The table below lists Debye temperature, volume per atom and Young's modulus for 8 crystals of space group C2/m, calculated with PBEsol in the unnamed code.

```
crystal     elastic Debye temperature (K)  volume per atom (Å³)  Young's modulus (GPa)
Na7Ag2P3                            201.2                  36.2                  18.93
Li3Ag5O4                            191.9                  14.3                  32.28
CaCu2Sn2                            265.7                  20.7                  81.52
Sc2InCu3O6                          398.1                  12.9                 111.60
MgTiO3                              641.3                  10.4                 177.81
Al2Ga2SiO8                          696.5                  10.2                 233.61
YAl4N5                              819.9                   9.7                 314.06
HfMo2N3                             660.8                  10.4                 519.22
```

- Crystals with a higher Debye temperature mostly have a smaller volume per atom.
- The tendency does not hold for Na7Ag2P3 and Li3Ag5O4. With Debye temperature values of 201.2 K and 191.9 K, the volume per atom of Na7Ag2P3 is larger: 36.2 Å³ against 14.3 Å³.
- The largest volume per atom in the table belongs to Na7Ag2P3 at 36.2 Å³, the smallest to YAl4N5 at 9.7 Å³.